**Band gap and lattice parameter a for a set of crystals of space group R3m that contain selenium**

Below are 15 crystals of space group R3m that contain selenium with their band gap and lattice parameter a, all calculated with optB88-vdW using CP2K.

| crystal | band gap (eV) | a (Å) |
|---|---|---|
| ZnInAsSe | 0.000 | 4.2612 |
| ZnCdSe2 | 0.472 | 4.2199 |
| Ge4PbTe2Se3 | 0.611 | 4.1945 |
| MgZnSe2 | 1.391 | 4.1561 |
| CuSbSe2 | 0.000 | 4.1337 |
| ZnBiAsSe | 0.204 | 4.1080 |
| GeBiSbSe4 | 0.000 | 4.0979 |
| Ge2BiSbSe5 | 0.163 | 4.0851 |
| ZrPbSe3 | 0.000 | 3.9239 |
| GaInSeS | 0.319 | 3.8623 |
| Al2TeSe2 | 0.000 | 3.8151 |
| NbSeS | 0.000 | 3.4253 |
| MoSe2 | 0.910 | 3.3550 |
| WSe2 | 1.047 | 3.3350 |
| MoSeS | 0.839 | 3.2828 |

ZnInAsSe has the largest lattice parameter a in the table, 4.2612 Å. MoSeS has the smallest lattice parameter a, 3.2828 Å. No clear link between lattice parameter a and band gap appears in these data.